**Table of longitudinal speed of sound, Debye temperature, formation energy and effective hole mass for crystals of space group P-62m**

Listed are 6 crystals of space group P-62m with their longitudinal speed of sound, Debye temperature, formation energy and effective hole mass, as calculated with PBEsol in the unnamed plane-wave code.

| crystal | longitudinal speed of sound (km/s) | elastic Debye temperature (K) | formation energy (eV/atom) | hole mass (mₑ) |
|---|---|---|---|---|
| Sc5GaN6 | 8.049 | 587.5 | −1.635 | 0.37 |
| Mg6SeS5 | 6.691 | 484.4 | −1.428 | 0.54 |
| Ca6SeS5 | 6.160 | 418.8 | −2.101 | 0.46 |
| Mg6Se5S | 5.359 | 369.9 | −1.285 | 0.43 |
| BaSr5O6 | 5.157 | 365.3 | −2.696 | 0.78 |
| ThNa2F6 | 3.923 | 287.0 | −3.551 | 2.50 |

The ranking by Debye temperature and the ranking by longitudinal speed of sound are identical. Sc5GaN6 has the highest longitudinal speed of sound in the table, at 8.049 km/s, and ThNa2F6 the lowest, at 3.923 km/s.